The following table holds the maximum atomic spin moment and maximum gap near the Fermi level of 13 point defects in crystals that contain oxygen. All values come from calculations with LAK in VASP 6.6.1. We first relax all structures with r2SCAN and then run the calculations on them.

```
crystal,crystal structure,defect,max. spin moment of an atom (μB),max. gap near the Fermi level (eV)
SiO2,rutile,"Si vacancy, cell of 23 atoms",0.540,6.564
PbSb2S3O3,Cm,"Sn-doped, cell of 27 atoms",0.302,1.603
MgO2,Pa-3,3.12% B,0.137,2.501
ZrTiPb2O6,I4mm,16.7% F,0.810,2.987
Li4Nb3Mn3Te2O16,Cm,"Li vacancy (site 2 of 4), cell of 27 atoms",4.493,0.678
BaO,rock salt,"Ba vacancy, cell of 31 atoms",0.258,2.666
Zr2HfTiO8,I-4,"Sb-doped, cell of 48 atoms",0.253,2.651
MgZn4O5,Cm,"Zn vacancy (site 3 of 4), cell of 29 atoms",0.275,1.955
TiCd2SnO6,R3,"Cd vacancy (site 1 of 2), cell of 39 atoms",0.377,2.868
CdO,zinc blende,"Cd vacancy, cell of 31 atoms",0.302,0.319
LaBi2ClO4,P4/mmm,"Cl interstitial, cell of 33 atoms",0.111,1.482
LaTaO4,Cmc2_1,"Ba-doped, cell of 24 atoms",0.446,3.629
MgO,rock salt,"Au-doped, cell of 32 atoms",0.542,1.862
```

The Li vacancy in Li4Nb3Mn3Te2O16 gives the largest maximum atomic spin moment, 4.493 μB. At the other end, the Cl interstitial in LaBi2ClO4 gives 0.111 μB. The maximum gap near the Fermi level does not follow the maximum atomic spin moment in any clear way across these crystals. The maximum atomic spin moment barely separates the Si vacancy in SiO2 (0.540 μB) from Au-doped MgO (0.542 μB), while the maximum gap near the Fermi level does: 6.564 eV against 1.862 eV.